Mean nearest-neighbour distance, band gap, ionisation energy and surface energy for films that contain antimony

We calculated the mean nearest-neighbour distance, band gap, ionisation energy and surface energy of 15 films that contain antimony. The method was r2SCAN, and the program was VASP 6.6.1. The results are in the table.

| crystal | crystal structure | film | mean nearest-neighbour distance (Å) | band gap (eV) | ionisation energy (eV) | surface energy (J/m²) |
|---|---|---|---|---|---|---|
| CdSb2(100) | Pna2_1 | 17.0 Å | 2.8070 | 1.1 | 4.6 | 0.3 |
| Na3Sb(0001) | P6_3/mmc | 14.3 Å | 3.0935 | 1.0 | 2.9 | 0.3 |
| BaCdSbF(100) | P4/nmm | 9.1 Å | 2.7041 | 1.1 | 3.2 | 0.6 |
| LaZnSbO(100) | P4/nmm | 8.4 Å | 2.4569 | 0.8 | 3.1 | 0.7 |
| Al4InSb4P(100) | I-4 | 9.6 Å | 2.5925 | 0.6 | 5.1 | 1.0 |
| GeSb2Te2Se2(10-11) | R-3m | 10.6 Å | 2.7111 | 0.2 | 4.6 | 0.1 |
| AlGa2Sb3(11-20) | P3m1 | 6.6 Å | 2.6539 | 0.2 | 4.9 | 0.6 |
| NaZnSb(100) | P4/nmm | 11.0 Å | 2.8359 | 0.2 | 3.7 | 0.4 |
| ZnSnSb2(110) | I-42d | 4.4 Å | 2.6665 | 0.7 | 5.0 | 0.5 |
| In5Sb3As2(11-20) | R3m | 4.5 Å | 2.6949 | 1.5 | 5.1 | 0.4 |
| CaZn2Sb2(10-11) | P-3m1 | 13.6 Å | 2.7498 | 0.6 | 4.0 | 0.3 |
| ScNiSb(110) | half-Heusler | 12.8 Å | 2.5648 | 0.2 | 3.9 | 1.5 |
| GaIn2SbAs2(100) | Imm2 | 4.3 Å | 2.5165 | 1.7 | 5.2 | 0.5 |
| AlSb(11-20) | wurtzite | 13.0 Å | 2.6544 | 1.3 | 5.1 | 0.6 |
| AlGa4Sb2As3(11-20) | R3m | 4.1 Å | 2.4618 | 1.7 | 5.4 | 0.5 |

A larger mean nearest-neighbour distance generally went with a lower surface energy. This was a tendency, not a strict rule. Compare BaCdSbF(100) with GaIn2SbAs2(100). The mean nearest-neighbour distance of BaCdSbF(100) was 2.7041 Å, that of GaIn2SbAs2(100) was 2.5165 Å. The surface energy came to 0.6 J/m² and 0.5 J/m². So the surface energy of BaCdSbF(100) was higher, against the tendency. The mean nearest-neighbour distance ranged from 2.4569 Å for LaZnSbO(100) to 3.0935 Å for Na3Sb(0001).